# Calculated band gaps for crystals that contain germanium

Below are calculated values of the band gaps for 10 crystals that contain germanium. The method throughout was optB88-vdW, run in VASP 6.6.1. The geometries used here come from an earlier relaxation with rVV10. No calculation was needed for the mean atomic mass, which is fixed by the formula.

```
crystal     structure  mean atomic mass (u)  band gap (eV)
GeBi2Te4         R-3m                   143          0.547
GeSb2Te3Se        R3m                   111          0.201
VGe2SbTe5        P3m1                   106          0.000
GeTe              R3m                   100          0.674
GeTe             Pnma                   100          0.673
Ge2SnPbSe4         Pm                    98          0.653
Ge4Se3S            Pm                    70          1.038
In2Ge2O5        P-3m1                    51          0.396
GeO              Cmce                    44          1.889
Sc2Ge2O5        P-3m1                    35          1.081
```

The largest band gap in the table belongs to GeO (1.889 eV), and the smallest to VGe2SbTe5 (0.000 eV). On the whole, crystals with a larger band gap have a lower mean atomic mass. The tendency is not without exceptions. Compare GeTe (R3m) and In2Ge2O5. Although GeTe (R3m) has the larger band gap (0.674 eV, with 0.396 eV for In2Ge2O5), its mean atomic mass is higher, at 100 u against 51 u. Taking only the 5 crystals that contain tellurium gives a mean band gap of 0.419 eV. The rest of the table gives 1.011 eV. These results do not establish that each crystal can be made. Some have only ever been proposed on paper.